**Crystals of space group I4_1/amd that contain oxygen: Grüneisen parameter, elastic constant C33, entropy at 298 K and bulk modulus**

We calculated the Grüneisen parameter, elastic constant C33, entropy at 298 K and bulk modulus of 15 crystals of space group I4_1/amd that contain oxygen with PET-OMAD-S, using UPET 0.3.1. The results are given in the table.

| crystal | Grüneisen parameter at 300 K | C33 (GPa) | entropy at 298 K (J/(K·mol of atoms)) | bulk modulus (GPa) |
|---|---|---|---|---|
| CaWO4 | 0.923 | 144.5 | 24 | 76.8 |
| LuVO4 | 0.091 | 256.8 | 22 | 111.4 |
| LiInO2 | 0.377 | 120.4 | 22 | 114.2 |
| YAsO4 | 0.656 | 307.7 | 19 | 132.8 |
| YVO4 | 0.681 | 306.4 | 19 | 133.4 |
| YTaO4 | 0.763 | 252.2 | 24 | 134.3 |
| YPO4 | 0.825 | 356.9 | 16 | 142.8 |
| ScAsO4 | 0.815 | 347.4 | 18 | 148.2 |
| SnO2 | 0.840 | 195.1 | 20 | 151.1 |
| ScPO4 | 0.888 | 392.1 | 14 | 157.7 |
| HfO2 | 0.653 | 227.3 | 21 | 189.6 |
| ZrTiO4 | 0.723 | 356.4 | 19 | 194.3 |
| SnSiO4 | 0.971 | 430.6 | 16 | 202.2 |
| ZrCO4 | 1.055 | 572.3 | 12 | 214.7 |
| HfSiO4 | 0.671 | 471.8 | 15 | 222.4 |

The elastic constant C33 tends to be higher in crystals whose bulk modulus is higher. An exception is SnO2. Its bulk modulus is higher than that of YAsO4 (151.1 GPa against 132.8 GPa), but its elastic constant C33 is lower: 195.1 GPa against 307.7 GPa. At 222.4 GPa, the bulk modulus of HfSiO4 is the highest in the set. The bulk modulus of CaWO4 is the lowest, at 76.8 GPa.